The table below gives the maximum shift of a host atom and defect formation energy of 8 point defects in crystals that contain tungsten. All values come from PBE calculations carried out in VASP.

```
crystal    crystal structure                                                                     defect  max. shift of a host atom (Å)  defect formation energy (eV)
WSiC2                 P6_3mc                           Si-on-C antisite (3-fold site), cell of 32 atoms                          0.454                         2.634
WSiGe                   I4mm                                               Ge vacancy, cell of 26 atoms                          0.235                         1.735
WMoN2                   Cmce                         N vacancy (next to 4 Mo and 2 W), cell of 31 atoms                          0.097                         1.601
W                        bcc                                           C interstitial, cell of 33 atoms                          0.354                         1.988
WSi2                  I4/mmm  O interstitial, −2.4% biaxial strain in the (001) plane, cell of 28 atoms                          0.238                         2.980
Nb3W2C2N3               P3m1                                           O interstitial, cell of 41 atoms                          0.692                         3.710
WMoO6                   P4mm                                                W vacancy, cell of 31 atoms                          0.282                        17.924
W4MoN5                 P-6m2                                  N vacancy (site 2 of 3), cell of 39 atoms                          0.115                        -0.582
```

For the defect formation energy, the W vacancy in WMoO6 marks the upper end of the table at 17.924 eV, and the N vacancy in W4MoN5 marks the lower end at -0.582 eV. On the whole, the maximum shift of a host atom grows with the defect formation energy, although the trend admits exceptions. Compare the O interstitial in WSi2 with the C interstitial in W. The defect formation energy of the O interstitial in WSi2 is higher (2.980 eV against 1.988 eV), while its maximum shift of a host atom is smaller (0.238 Å against 0.354 Å). A comparison of the W vacancy in WMoO6 with the Si-on-C antisite in WSiC2 gives one more exception. The defect formation energy is higher for the W vacancy in WMoO6 (17.924 eV) than for the Si-on-C antisite in WSiC2 (2.634 eV), but the maximum shift of a host atom is smaller for the W vacancy in WMoO6 (0.282 Å) than for the Si-on-C antisite in WSiC2 (0.454 Å).

Throughout, the defects are neutral, and the pure elements serve as the reference for the atoms that are exchanged.